### Hydrogen interstitials and their calculated maximum shift of a host atom and defect formation energy

This table reports calculated maximum shift of a host atom and defect formation energy for 11 hydrogen interstitials. The calculations were made with PET-MAD-S 1.6 in UPET.

```
crystal,crystal structure,defect,max. shift of a host atom (Å),defect formation energy (eV)
Os,hcp,"H interstitial, cell of 37 atoms",0.03,1.11
NbB2,P6/mmm,"H interstitial, cell of 25 atoms",0.05,1.88
Ge4Te3S,Cm,"H interstitial, cell of 33 atoms",0.62,0.84
Sc3In,P6_3/mmc,"H interstitial, cell of 25 atoms",0.02,-0.74
AlGaIn4P6,Cm,"H interstitial, cell of 37 atoms",0.53,1.04
MgSnAs2,R3m,"H interstitial, cell of 29 atoms",0.24,0.40
Zr2HfNbO8,I-42m,"H interstitial, cell of 25 atoms",0.59,0.36
HfTi7Si8,Pm,"H interstitial, cell of 33 atoms",0.06,0.26
W2C,P-31m,"H interstitial, cell of 28 atoms",0.03,0.51
PtRuRe2Si2,Pmn2_1,"H interstitial, cell of 25 atoms",0.12,0.94
Zn3P2,P4_2/nmc,"H interstitial, cell of 41 atoms",0.71,0.96
```

The H interstitial in Zn3P2 has the largest maximum shift of a host atom in the table, at 0.71 Å, while the H interstitial in Sc3In has the smallest, at 0.02 Å. No clear trend links the defect formation energies in the table to the maximum shifts of a host atom.

Each defect is neutral, and its energy is stated for atoms exchanged with the pure elements.